The following table reports calculated transverse speed of sound, density and shear modulus for 14 crystals of space group C2. The calculations were made with PET-MAD-S 1.6, and UPET was used throughout.

| crystal | transverse speed of sound (km/s) | density (g/cm³) | shear modulus (GPa) |
|---|---|---|---|
| CaMgZn2Sn2Se8 | 1.647 | 4.40 | 11.9 |
| Mg10InTl | 2.305 | 3.43 | 18.2 |
| Sc2In2P3F3 | 2.247 | 3.82 | 19.3 |
| ZnAlInTe2S2 | 2.160 | 4.51 | 21.1 |
| Ga2In4Sb3As2P | 2.228 | 5.48 | 27.2 |
| Ga4P3F3 | 2.606 | 4.20 | 28.5 |
| In5Sb2AsN2 | 2.179 | 6.30 | 29.9 |
| Ga3In4As7 | 2.398 | 5.46 | 31.4 |
| Si3Ge3P8 | 3.309 | 3.35 | 36.6 |
| AlInCu2W4O16 | 2.565 | 7.85 | 51.7 |
| Al4N3F3 | 4.899 | 3.54 | 85.0 |
| Mg3ZnSi2Sn2N8 | 4.320 | 4.67 | 87.1 |
| Ta2Nb2PN3 | 4.039 | 10.60 | 173.0 |
| Si5C7 | 7.753 | 3.22 | 193.3 |

The transverse speed of sound ranges from 1.647 km/s for CaMgZn2Sn2Se8 to 7.753 km/s for Si5C7. Crystals with a higher shear modulus tend, on the whole, to have a higher transverse speed of sound as well.

Compare In5Sb2AsN2 and Mg10InTl: the shear modulus is higher for In5Sb2AsN2 (29.9 GPa against 18.2 GPa), whereas the transverse speed of sound of In5Sb2AsN2 is lower (2.179 km/s against 2.305 km/s). This does not follow the tendency. The 3 crystals that contain silicon have a mean transverse speed of sound of 5.127 km/s, while the remaining crystals have a mean of 2.661 km/s. Whether each of these crystals can actually be prepared is not established by such calculations. Some are known only as theoretical structures.